Mean nearest-neighbour distances for a set of crystals of four elements

Using r2SCAN as implemented in VASP 6.6.1, the mean nearest-neighbour distances of 7 crystals of four elements were calculated. The results are shown below. The column for mean atomic mass needs no calculation, since it follows from the chemical formula.

```json
[
  {"crystal": "Al2Ga3InP6 (P3m1)", "mean nearest-neighbour distance (Å)": 2.3794, "mean atomic mass (u)": 47.0},
  {"crystal": "MgZn2CdS4 (I-42m)", "mean nearest-neighbour distance (Å)": 2.3849, "mean atomic mass (u)": 49.5},
  {"crystal": "ScGaIn2N4 (R-3m)", "mean nearest-neighbour distance (Å)": 2.2372, "mean atomic mass (u)": 50.0},
  {"crystal": "TiTaNbN3 (P3m1)", "mean nearest-neighbour distance (Å)": 2.1569, "mean atomic mass (u)": 60.6},
  {"crystal": "Ni3CuAg2Sn2 (Pm)", "mean nearest-neighbour distance (Å)": 2.5824, "mean atomic mass (u)": 86.6},
  {"crystal": "Rb2Pt3Se2S2 (Fmm2)", "mean nearest-neighbour distance (Å)": 2.6661, "mean atomic mass (u)": 108.7},
  {"crystal": "SnPb2SeS2 (I4/mmm)", "mean nearest-neighbour distance (Å)": 2.9663, "mean atomic mass (u)": 112.7}
]
```

At 2.9663 Å, the mean nearest-neighbour distance of SnPb2SeS2 is the largest listed here. The smallest value, 2.1569 Å, is that of TiTaNbN3. Taken as a whole, the table shows a tendency for the mean atomic mass to be higher in crystals whose mean nearest-neighbour distance is larger. Al2Ga3InP6 goes against this trend. Its mean nearest-neighbour distance is larger than that of TiTaNbN3, 2.3794 Å against 2.1569 Å. Yet its mean atomic mass is lower, 47.0 u against 60.6 u.